Below are 10 crystals that contain germanium with their density of states near the Fermi level and Fermi velocity. The values come from calculations with rev-vdW-DF2, run in VASP 6.6.1. The structures were relaxed with PBEsol before these calculations. The mean atomic mass comes from the chemical formula, not from the calculations.

```
crystal  structure  DOS within 0.2 eV of the Fermi level (states/eV per atom)  mean Fermi velocity (×10⁵ m/s)  mean atomic mass (u)
Fe2GeP       P-6m2                                                       0.92                            2.19                  53.8
CoGe          R-3m                                                       0.84                            3.43                  65.8
Co2GeP       P-6m2                                                       0.58                            5.09                  55.4
Ni2GeP       P-6m2                                                       0.52                            5.40                  55.2
TaGe     NiAs type                                                       0.49                            5.27                 126.8
InGe     NiAs type                                                       0.47                            9.93                  93.7
GeSn         I-4m2                                                       0.43                           12.29                  95.7
NbSiGeC       P3m1                                                       0.34                            5.88                  51.4
SiGe     NiAs type                                                       0.34                           11.93                  50.4
Li2AgGe    Heusler                                                       0.30                            9.97                  48.6
```

The Fermi velocity ranges from 2.19 ×10⁵ m/s for Fe2GeP to 12.29 ×10⁵ m/s for GeSn. Most pairs of crystals follow one pattern. The one with the higher Fermi velocity has the lower density of states near the Fermi level.

This does not hold for GeSn and Li2AgGe. GeSn has the higher Fermi velocity of the two, 12.29 ×10⁵ m/s against 9.97 ×10⁵ m/s. Its density of states near the Fermi level of 0.43 states/eV per atom is higher than the 0.30 states/eV per atom of Li2AgGe. The mean Fermi velocity is 4.23 ×10⁵ m/s for the 3 crystals that contain phosphorus and 8.39 ×10⁵ m/s for the rest.